**Summary: formation energy and volume per atom of crystals that contain germanium**

For 10 crystals that contain germanium I computed the formation energy and volume per atom with PBE in VASP. The table gives the results. The mean atomic mass is not a calculated result but follows from the formula.

\begin{tabular}{lrrrr}
\hline
crystal & structure & formation energy (eV/atom) & mean atomic mass (u) & volume per atom (Å³) \\
\hline
Si2Ge5C & P-42m & 0.30 & 53.9 & 19.7 \\
GeSn3 & C2/m & 0.10 & 107.2 & 26.2 \\
SiGeSn & P3m1 & 0.10 & 73.1 & 26.6 \\
Sm2Fe3Ge & P6\_3/mmc & -0.20 & 90.1 & 17.3 \\
PdIrGe2 & P2\_1 & -0.23 & 111.0 & 15.5 \\
TiPtGe2 & Pmc2\_1 & -0.45 & 97.1 & 17.0 \\
Tb4Ni6IrGe6 & Im-3m & -0.68 & 95.1 & 16.3 \\
HfTiGe2O8 & C222 & -2.41 & 41.6 & 12.0 \\
Si3GeO8 & P321 & -2.49 & 23.7 & 16.7 \\
LaTiAlGeO6 & F-43m & -2.67 & 38.2 & 11.3 \\
\hline
\end{tabular}

Of all entries, SiGeSn shows the largest volume per atom, at 26.6 Å³, while the smallest volume per atom belongs to LaTiAlGeO6, at 11.3 Å³. Crystals with a higher formation energy mostly have a larger volume per atom as well. PdIrGe2 and Si3GeO8 go against this. PdIrGe2 has the higher formation energy of the two (−0.23 eV/atom against −2.49 eV/atom), but its volume per atom of 15.5 Å³ is smaller than the 16.7 Å³ of Si3GeO8. Split by whether they contain oxygen, the crystals give mean volumes per atom of 13.3 Å³ (the 3 that do) and 19.8 Å³ (the rest).